**Maximum atomic spin moment and density of states near the Fermi level of point defects in crystals that contain arsenic**

The table below gives the maximum atomic spin moment and density of states near the Fermi level of 10 point defects in crystals that contain arsenic, calculated with PBEsol in VASP 6.6.1.

| crystal | crystal structure | defect | max. spin moment of an atom (μB) | DOS within 0.4 eV of the Fermi level (states/eV per atom) |
|---|---|---|---|---|
| Mn3Ni3AsP2 | P-6 | 25% Bi | 2.483 | 0.7 |
| CaCo2As2 | I4/mmm | Co vacancy, cell of 24 atoms | 0.646 | 0.7 |
| SrMn2As2 | P-3m1 | Mn vacancy, cell of 29 atoms | 2.811 | 0.8 |
| MnCrAs | P4/nmm | Zn-doped, cell of 24 atoms | 2.805 | 0.9 |
| CeAs | rock salt | Ce vacancy, cell of 31 atoms | 0.489 | 4.0 |
| CsFe2SiAs | I4mm | Rb-doped, cell of 25 atoms | 1.353 | 0.8 |
| MnRhAs | P-62m | 16.7% Cu | 3.243 | 0.6 |
| TiAs | NiAs type | Co-doped, −0.8% biaxial strain in the (0001) plane, cell of 36 atoms | 0.823 | 0.8 |
| LiMnAs | P4/nmm | As-on-Mn antisite, cell of 24 atoms | 3.419 | 0.3 |
| Mn3CuAs2 | P4mm | 25% P | 3.110 | 0.6 |

At 4.0 states/eV per atom, the density of states near the Fermi level of the Ce vacancy in CeAs exceeds that of every other entry, and at 0.3 states/eV per atom, the density of states near the Fermi level of the As-on-Mn antisite in LiMnAs is below all the rest. Crystals with a higher density of states near the Fermi level tend, on the whole, to have a smaller maximum atomic spin moment. Zn-doped MnCrAs and the Co vacancy in CaCo2As2 illustrate an exception: the density of states near the Fermi level of Zn-doped MnCrAs (0.9 states/eV per atom) is higher than that of the Co vacancy in CaCo2As2 (0.7 states/eV per atom), but the maximum atomic spin moment of Zn-doped MnCrAs (2.805 μB) is larger than that of the Co vacancy in CaCo2As2 (0.646 μB). The comparison of the Mn vacancy in SrMn2As2 with Mn3Ni3AsP2 with 25% Bi gives a further counter-example. The density of states near the Fermi level of the Mn vacancy in SrMn2As2 is higher (0.8 states/eV per atom versus 0.7 states/eV per atom), yet its maximum atomic spin moment is larger, at 2.811 μB as opposed to 2.483 μB. A mean density of states near the Fermi level of 0.7 states/eV per atom is found for the 6 crystals that contain manganese, and one of 1.6 states/eV per atom for those that do not.